This entry collects 12 crystals that contain rhodium. For each one I list the net spin moment per atom, density and mean nearest-neighbour distance, calculated in VASP at the PBEsol level.

\begin{tabular}{lrrrr}
\hline
crystal & structure & net moment per atom (μB) & density (g/cm³) & mean nearest-neighbour distance (Å) \\
\hline
Al3CoNiRh & Immm & 0.078 & 6.88 & 2.4741 \\
Ni2Rh3Ru & C2/m & 0.100 & 11.61 & 2.5751 \\
CuRhF8 & Imm2 & 0.200 & 4.11 & 1.8203 \\
Co2NiRhRu & Cm & 0.515 & 10.92 & 2.4891 \\
CoNi2Cu2Rh & P3m1 & 0.526 & 9.87 & 2.4741 \\
Co3RhRu2 & P3m1 & 0.646 & 11.10 & 2.5046 \\
NiRh & WC type & 0.718 & 10.93 & 2.5600 \\
MnAlNiRh & Pmmm & 1.097 & 8.01 & 2.5286 \\
MnRhSi & Pnma & 1.108 & 7.79 & 2.4066 \\
EuRh2As2 & I4/mmm & 1.397 & 9.40 & 2.5908 \\
InFe2Rh3 & P-3m1 & 1.402 & 10.49 & 2.5750 \\
Co5Rh & C2/m & 1.464 & 9.96 & 2.4427 \\
\hline
\end{tabular}

I get the smallest net spin moment per atom for Al3CoNiRh (0.078 μB) and the largest net spin moment per atom for Co5Rh (1.464 μB). I checked whether the net spin moment per atom tracks the mean nearest-neighbour distance, and in this set it does not in any clear way. Similar mean nearest-neighbour distance, different net spin moment per atom: Ni2Rh3Ru has 2.5751 Å and 0.100 μB, EuRh2As2 has 2.5908 Å and 1.397 μB.